### A table of point defects in crystals that contain gallium: distance to the site's neighbours and change in volume per atom

Here are 8 point defects in crystals that contain gallium, each with its distance to the site's neighbours and change in volume per atom as calculated using CHGNet 0.3.0 in the chgnet package.

```
crystal	crystal structure	defect	mean distance to neighbours (Å)	change in volume (%)
Al2GaAs3	Imm2	Be-doped, cell of 30 atoms	2.27	-2.06
GaIr	CsCl type	Cu-doped, cell of 32 atoms	2.67	-0.06
AlGaInN3	P3m1	C-doped, cell of 36 atoms	2.09	0.48
GaIn2N3	P3m1	Sn-doped, cell of 24 atoms	2.09	0.00
GaP	zinc blende	Zn-doped, cell of 32 atoms	2.38	0.10
LiGa4Ru	P4/mmm	Zn-doped, cell of 24 atoms	2.65	1.07
ScGa5N6	R3	P-doped, cell of 24 atoms	2.31	6.56
ScAl2GaO6	R3	Sn-doped, cell of 40 atoms	2.16	0.90
```

The 3 crystals that contain nitrogen have a mean distance to the site's neighbours of 2.16 Å, against 2.43 Å for the rest. As far as this table goes, the change in volume per atom and the distance to the site's neighbours seem to be unrelated.